# Overview of crystals of the NiAs type that contain sulfur with calculated lattice parameter a and density of states near the Fermi level

We calculate the lattice parameter a and density of states near the Fermi level of 8 crystals of the NiAs type that contain sulfur with PBE, using CP2K 2026.2, and collect the values in the table below.

| crystal | a (Å) | DOS within 0.2 eV of the Fermi level (states/eV per atom) |
|---|---|---|
| InS | 3.893 | 0.339 |
| PtS | 3.735 | 0.576 |
| LuS | 3.663 | 0.603 |
| NiS | 3.449 | 0.670 |
| ZrS | 3.392 | 0.416 |
| FeS | 3.342 | 1.054 |
| TiS | 3.262 | 0.631 |
| VS | 3.172 | 0.776 |

InS has the largest lattice parameter a in the table, at 3.893 Å, and VS the smallest, at 3.172 Å. A larger lattice parameter a tends to go with a lower density of states near the Fermi level in this table. The tendency does not hold between LuS and ZrS: the lattice parameter a is 3.663 Å for LuS and 3.392 Å for ZrS, but the density of states near the Fermi level is 0.603 states/eV per atom for LuS and 0.416 states/eV per atom for ZrS, so LuS has the higher density of states near the Fermi level.